Crystals that contain indium: density and volume per atom

The values of density and volume per atom in the table come from PET-OMAD-S calculations in UPET on 10 crystals that contain indium. The mean atomic mass does not come from the calculations but follows from the formula.

```
crystal      structure  density (g/cm³)  volume per atom (Å³)  mean atomic mass (u)
InAlN2            R-3m             6.79                10.376                    42
Al2In2AsN3          Cm             5.44                15.295                    50
AlInSbN            R3m             5.40                21.344                    69
InWO2             R-3m            10.21                13.450                    83
ScInSnSe4        I-4m2             5.63                25.047                    85
In2CdSnAs3P         Cc             5.43                27.390                    90
TaNbIn2Fe4        R-3m            10.89                13.849                    91
Nb6InSn           Pm-3             9.02                18.203                    99
Ta3In5           Im-3m            11.76                19.720                   140
In2Pt8Bi        P4/mmm            17.58                17.167                   182
```

Where the mean atomic mass is higher, the density is usually higher too. One exception involves In2CdSnAs3P and InAlN2. The mean atomic mass of In2CdSnAs3P is higher (90 u against 42 u), but its density is lower (5.43 g/cm³ against 6.79 g/cm³). Although the atoms of In2CdSnAs3P are heavier than those of InAlN2, In2CdSnAs3P has the lower density. Density is mean atomic mass over volume per atom, and the volume per atom of In2CdSnAs3P (27.390 Å³) exceeds that of InAlN2 (10.376 Å³). A mean atomic mass of 90 u for In2CdSnAs3P and 91 u for TaNbIn2Fe4 puts the two close together, but the density sets them apart: 5.43 g/cm³ against 10.89 g/cm³. Splitting the table, we find a mean density of 5.88 g/cm³ for the 3 crystals that contain aluminium and of 10.07 g/cm³ for all others. The table places In2Pt8Bi at the top in density, with 17.58 g/cm³, and AlInSbN at the bottom, with 5.40 g/cm³.